For 16 films that contain chlorine, the ionisation energy, electron affinity and band gap were calculated with HSE06@PBE using GPAW 26.7.0, and the results are given in the following table. The crystal structures had been relaxed with r2SCAN before these calculations were made.

```json
[
  {"crystal": "Ba2PCl(11-20)", "crystal structure": "R-3m", "film": "4.6 Å", "ionisation energy (eV)": 3.44, "electron affinity (eV)": 1.5, "band gap (eV)": 1.921},
  {"crystal": "InCl(001)", "crystal structure": "Cmcm", "film": "20.3 Å", "ionisation energy (eV)": 5.23, "electron affinity (eV)": 3.2, "band gap (eV)": 2.083},
  {"crystal": "Rb2ICl(110)", "crystal structure": "P4/mmm", "film": "5.8 Å", "ionisation energy (eV)": 6.06, "electron affinity (eV)": 1.4, "band gap (eV)": 4.645},
  {"crystal": "CsGeCl3(11-20)", "crystal structure": "R3m", "film": "7.7 Å", "ionisation energy (eV)": 6.41, "electron affinity (eV)": 2.3, "band gap (eV)": 4.120},
  {"crystal": "AgCl(001)", "crystal structure": "rock salt", "film": "13.6 Å", "ionisation energy (eV)": 6.59, "electron affinity (eV)": 4.1, "band gap (eV)": 2.447},
  {"crystal": "Rb2TeCl6(111)", "crystal structure": "Fm-3m", "film": "12.2 Å", "ionisation energy (eV)": 6.63, "electron affinity (eV)": 3.2, "band gap (eV)": 3.428},
  {"crystal": "CsICl2(10-10)", "crystal structure": "R-3m", "film": "7.2 Å", "ionisation energy (eV)": 6.67, "electron affinity (eV)": 3.3, "band gap (eV)": 3.328},
  {"crystal": "YClO(100)", "crystal structure": "P4/nmm", "film": "9.7 Å", "ionisation energy (eV)": 7.06, "electron affinity (eV)": 1.3, "band gap (eV)": 5.728},
  {"crystal": "CsClO3(11-20)", "crystal structure": "R3m", "film": "12.7 Å", "ionisation energy (eV)": 7.38, "electron affinity (eV)": 0.8, "band gap (eV)": 6.615},
  {"crystal": "KClO3(11-20)", "crystal structure": "R3m", "film": "14.3 Å", "ionisation energy (eV)": 7.44, "electron affinity (eV)": 0.8, "band gap (eV)": 6.679},
  {"crystal": "LiCl(110)", "crystal structure": "rock salt", "film": "19.7 Å", "ionisation energy (eV)": 7.70, "electron affinity (eV)": 1.3, "band gap (eV)": 6.398},
  {"crystal": "NaCl(001)", "crystal structure": "rock salt", "film": "14.0 Å", "ionisation energy (eV)": 7.72, "electron affinity (eV)": 1.3, "band gap (eV)": 6.398},
  {"crystal": "CdHClO(11-20)", "crystal structure": "P6_3mc", "film": "9.1 Å", "ionisation energy (eV)": 8.15, "electron affinity (eV)": 3.7, "band gap (eV)": 4.404},
  {"crystal": "SrCl2(100)", "crystal structure": "Pnnm", "film": "16.5 Å", "ionisation energy (eV)": 8.49, "electron affinity (eV)": 2.1, "band gap (eV)": 6.345},
  {"crystal": "CaCl2(010)", "crystal structure": "Pnnm", "film": "16.2 Å", "ionisation energy (eV)": 8.82, "electron affinity (eV)": 2.0, "band gap (eV)": 6.844},
  {"crystal": "CaClF(11-20)", "crystal structure": "P6_3/mmc", "film": "3.9 Å", "ionisation energy (eV)": 9.20, "electron affinity (eV)": 1.8, "band gap (eV)": 7.424}
]
```

On the whole, where the ionisation energy was higher, the band gap was larger too. This tendency did not hold for CsICl2(10-10) and Rb2ICl(110). Although CsICl2(10-10) had the higher ionisation energy (6.67 eV against 6.06 eV), its band gap of 3.328 eV was smaller than the 4.645 eV of Rb2ICl(110).